**Maximum atomic spin moments across crystals of space group P-3m1**

We ran LDA calculations in SIESTA 5.4.2 on 14 crystals of space group P-3m1, and the table shows the resulting maximum atomic spin moments. Structure relaxation was done separately with rev-vdW-DF2 before the calculations shown here. The mean atomic mass in the table was not calculated but simply worked out from each formula.

```
crystal   max. spin moment of an atom (μB)  mean atomic mass (u)
NbVSe2S2                             0.000                  61.0
ReWTe4                               0.001                 146.7
HfVS4                                1.049                  59.6
HfVSe2S2                             1.131                  75.2
ZrVSe2S2                             1.172                  60.7
VSnSe2S2                             1.229                  65.3
VPtSe4                               1.377                  93.7
Cr2Ge2O5                             2.251                  36.6
V2Ge2Te5                             2.271                  98.3
Mn2Ge2O5                             2.621                  37.2
CrPtSe4                              2.675                  93.8
CrTe2                                2.852                 102.4
Fe2Ge2O5                             3.164                  37.4
Mn2Sb2O5                             4.487                  48.2
```

Looking at the maximum atomic spin moment, the values span from 0.000 μB for NbVSe2S2 to 4.487 μB for Mn2Sb2O5. No clear trend links the mean atomic mass to the maximum atomic spin moment in the data shown here. Splitting the table helps here: the 4 crystals that contain oxygen reach a mean maximum atomic spin moment of 3.131 μB, and the remaining ones 1.376 μB.